This table summarizes calculated values of band gap and mean nearest-neighbour distance for 8 films with (110) faces. Each value comes from PBE+D3(BJ), as implemented in VASP.

| crystal | crystal structure | film | band gap (eV) | mean nearest-neighbour distance (Å) |
|---|---|---|---|---|
| MgAu(110) | – | 9 Å, Au at the surface | 0.000 | 2.7863 |
| Mg2AgAu(110) | – | 9 Å, Ag at the surface | 0.000 | 2.8167 |
| AlSb(110) | zinc blende | 19.5 Å | 0.607 | 2.6612 |
| AlN(110) | rock salt | 7.2 Å | 0.735 | 1.9569 |
| GaAs(110) | zinc blende | 10.1 Å | 0.757 | 2.4512 |
| ZnTe(110) | zinc blende | 10.9 Å | 1.713 | 2.6098 |
| ZnS(110) | zinc blende | 9.5 Å | 2.418 | 2.2938 |
| LiCl(110) | rock salt | 14.3 Å | 5.159 | 2.4360 |

The band gap and the mean nearest-neighbour distance broadly move in opposite directions: where the band gap is larger, the mean nearest-neighbour distance is usually smaller. An example of an exception is provided by ZnTe(110) and AlN(110). The band gap is larger for ZnTe(110) (1.713 eV) than for AlN(110) (0.735 eV), but the mean nearest-neighbour distance is larger for ZnTe(110), at 2.6098 Å against 1.9569 Å.